## Table of density, mean nearest-neighbour distance and density of states near the Fermi level for crystals of space group P-6m2

For 13 crystals of space group P-6m2 I ran rev-vdW-DF2 calculations in VASP to get the density, mean nearest-neighbour distance and density of states near the Fermi level. The values are in the table. Mean atomic masses follow from the formulas alone.

```json
[
  {"crystal": "WBiF", "density (g/cm³)": 12.0, "mean nearest-neighbour distance (Å)": 2.65, "mean atomic mass (u)": 137.3, "DOS within 0.2 eV of the Fermi level (states/eV per atom)": 1.2},
  {"crystal": "NbSnTe4", "density (g/cm³)": 6.9, "mean nearest-neighbour distance (Å)": 2.95, "mean atomic mass (u)": 120.3, "DOS within 0.2 eV of the Fermi level (states/eV per atom)": 0.9},
  {"crystal": "NbRuSe4", "density (g/cm³)": 6.8, "mean nearest-neighbour distance (Å)": 2.55, "mean atomic mass (u)": 85.0, "DOS within 0.2 eV of the Fermi level (states/eV per atom)": 0.8},
  {"crystal": "NbFeSe4", "density (g/cm³)": 6.3, "mean nearest-neighbour distance (Å)": 2.51, "mean atomic mass (u)": 77.4, "DOS within 0.2 eV of the Fermi level (states/eV per atom)": 0.7},
  {"crystal": "NbVSe4", "density (g/cm³)": 6.2, "mean nearest-neighbour distance (Å)": 2.55, "mean atomic mass (u)": 76.6, "DOS within 0.2 eV of the Fermi level (states/eV per atom)": 0.7},
  {"crystal": "PtMoS4", "density (g/cm³)": 6.2, "mean nearest-neighbour distance (Å)": 2.43, "mean atomic mass (u)": 69.9, "DOS within 0.2 eV of the Fermi level (states/eV per atom)": 0.5},
  {"crystal": "VFeBr2N2", "density (g/cm³)": 4.9, "mean nearest-neighbour distance (Å)": 2.10, "mean atomic mass (u)": 49.1, "DOS within 0.2 eV of the Fermi level (states/eV per atom)": 0.4},
  {"crystal": "ZrWSn2S4", "density (g/cm³)": 6.0, "mean nearest-neighbour distance (Å)": 2.53, "mean atomic mass (u)": 80.1, "DOS within 0.2 eV of the Fermi level (states/eV per atom)": 0.3},
  {"crystal": "Nb3MoN4", "density (g/cm³)": 8.5, "mean nearest-neighbour distance (Å)": 2.19, "mean atomic mass (u)": 53.8, "DOS within 0.2 eV of the Fermi level (states/eV per atom)": 0.3},
  {"crystal": "BeAg2SiC2", "density (g/cm³)": 6.0, "mean nearest-neighbour distance (Å)": 2.06, "mean atomic mass (u)": 46.1, "DOS within 0.2 eV of the Fermi level (states/eV per atom)": 0.3},
  {"crystal": "Al2SbBr", "density (g/cm³)": 3.6, "mean nearest-neighbour distance (Å)": 2.71, "mean atomic mass (u)": 63.9, "DOS within 0.2 eV of the Fermi level (states/eV per atom)": 0.2},
  {"crystal": "HgPbSe2", "density (g/cm³)": 6.5, "mean nearest-neighbour distance (Å)": 2.73, "mean atomic mass (u)": 141.4, "DOS within 0.2 eV of the Fermi level (states/eV per atom)": 0.2},
  {"crystal": "CdSiO2", "density (g/cm³)": 5.5, "mean nearest-neighbour distance (Å)": 1.89, "mean atomic mass (u)": 43.1, "DOS within 0.2 eV of the Fermi level (states/eV per atom)": 0.1}
]
```

Of all rows, NbSnTe4 shows the largest mean nearest-neighbour distance, at 2.95 Å. The smallest mean nearest-neighbour distance belongs to CdSiO2, at 1.89 Å. Where the mean atomic mass is higher, the mean nearest-neighbour distance is usually larger too. The rule is not strict. ZrWSn2S4 and Al2SbBr do not fit the trend: mean atomic mass 80.1 u against 63.9 u, yet mean nearest-neighbour distance 2.53 Å against 2.71 Å, so the mean nearest-neighbour distance of ZrWSn2S4 is smaller.